## Crystals of space group F-43m compared by elastic constant C44, elastic constant C12 and volume per atom

For 17 crystals of space group F-43m, elastic constant C44, elastic constant C12 and volume per atom were computed using MACE-MPA-0 in MACE, and the results are collected below.

| crystal | C44 (GPa) | C12 (GPa) | volume per atom (Å³) |
|---|---|---|---|
| CoCuAgSn | 49.8 | 116.27 | 15.361 |
| InCu2Ag | 35.8 | 104.24 | 16.012 |
| AlCoNiCu | 119.5 | 162.65 | 11.617 |
| NaLiMn4S8 | 19.7 | 49.31 | 18.355 |
| CaLiPb2 | 9.0 | 38.85 | 28.993 |
| Mn2CuPt | 100.3 | 148.44 | 13.752 |
| NiAu2Sn | 21.3 | 125.96 | 17.341 |
| KBaHfNbO6 | 88.1 | 85.08 | 14.143 |
| FeNi2Rh | 125.2 | 214.99 | 12.322 |
| AlCu2Ag | 64.7 | 115.20 | 14.130 |
| MnCoRuSi | 127.2 | 159.82 | 12.201 |
| ScVIr6B | 135.8 | 197.76 | 14.010 |
| RbIO4 | 7.3 | 10.33 | 24.875 |
| Ni2AgSn | 48.0 | 131.00 | 15.056 |
| NaLiTi4O8 | 58.9 | 110.64 | 11.330 |
| BaNaNbSnO6 | 77.7 | 79.67 | 13.745 |
| MnNiAuGe | 20.0 | 137.60 | 15.005 |

In general, the volume per atom falls as the elastic constant C44 rises, with a few departures. Compare ScVIr6B with NaLiTi4O8. The elastic constant C44 of ScVIr6B is 135.8 GPa, that of NaLiTi4O8 58.9 GPa, and yet the volume per atom of ScVIr6B (14.010 Å³) is larger than that of NaLiTi4O8 (11.330 Å³).